## Summary of calculated Poisson's ratio, Debye temperature and Young's modulus in crystals of space group P1

Below are 10 crystals of space group P1 with their Poisson's ratio, Debye temperature and Young's modulus, each calculated with PET-OMat-S using UPET 0.3.1.

\begin{tabular}{lrrr}
\hline
crystal & Poisson's ratio & elastic Debye temperature (K) & Young's modulus (GPa) \\
\hline
Zn4SiGe2SnN8 & 0.258 & 570.48 & 226.09 \\
Li2AlGaTe2Se2 & 0.287 & 215.54 & 39.27 \\
Zn2CdHgS4 & 0.322 & 251.37 & 62.55 \\
Si20Ge2SnPb & 0.230 & 462.69 & 123.71 \\
YZn2InSi2N6 & 0.288 & 543.37 & 195.71 \\
ZnGa2CdCu2S6 & 0.308 & 320.01 & 78.01 \\
TaNb2W3 & 0.367 & 276.13 & 182.57 \\
Li2AlInSeS3 & 0.287 & 295.88 & 49.70 \\
AlGa10InSb8As4 & 0.243 & 258.10 & 72.78 \\
Zn2HgSe3 & 0.301 & 198.46 & 50.97 \\
\hline
\end{tabular}

On the whole, a higher Debye temperature goes with a higher Young's modulus, but not in every case. Compare ZnGa2CdCu2S6 and TaNb2W3. The Debye temperature is higher for ZnGa2CdCu2S6 (320.01 K against 276.13 K), but the Young's modulus of ZnGa2CdCu2S6 is lower (78.01 GPa against 182.57 GPa), contrary to the trend. Of all the crystals listed, Zn4SiGe2SnN8 has the highest Debye temperature (570.48 K) and Zn2HgSe3 the lowest (198.46 K). The 3 crystals that contain silicon have a mean Debye temperature of 525.51 K, and the others one of 259.36 K.